## Calculated elastic constant C12, elastic constant C44 and density of crystals of space group I4/mmm

Here we compare 11 crystals of space group I4/mmm. For each one the table gives the elastic constant C12, elastic constant C44 and density. The values come from PET-OMat-S calculations in UPET 0.3.1.

| crystal | C12 (GPa) | C44 (GPa) | density (g/cm³) |
|---|---|---|---|
| NbW4C5 | 291.0 | 49 | 13.8 |
| Hf4CN2 | 117.5 | 115 | 13.1 |
| CoAgSn | 104.0 | 24 | 9.2 |
| Bi2TeO2 | 69.0 | 8 | 9.2 |
| La2FeO4 | 68.9 | 41 | 6.8 |
| YScSn | 45.3 | 35 | 5.2 |
| YScPb | 43.1 | 32 | 6.9 |
| YScGe | 41.1 | 41 | 4.9 |
| Ba2HfTe4 | 14.7 | 11 | 5.9 |
| Ga2Fe9Ge | -6.4 | 121 | 8.4 |
| ZrBe12 | -12.6 | 115 | 2.8 |

The elastic constant C44 of Ga2Fe9Ge is 121 GPa. This is the highest value here. The lowest value belongs to Bi2TeO2, at 8 GPa. We find no clear link between the elastic constant C44 and the elastic constant C12 in these crystals.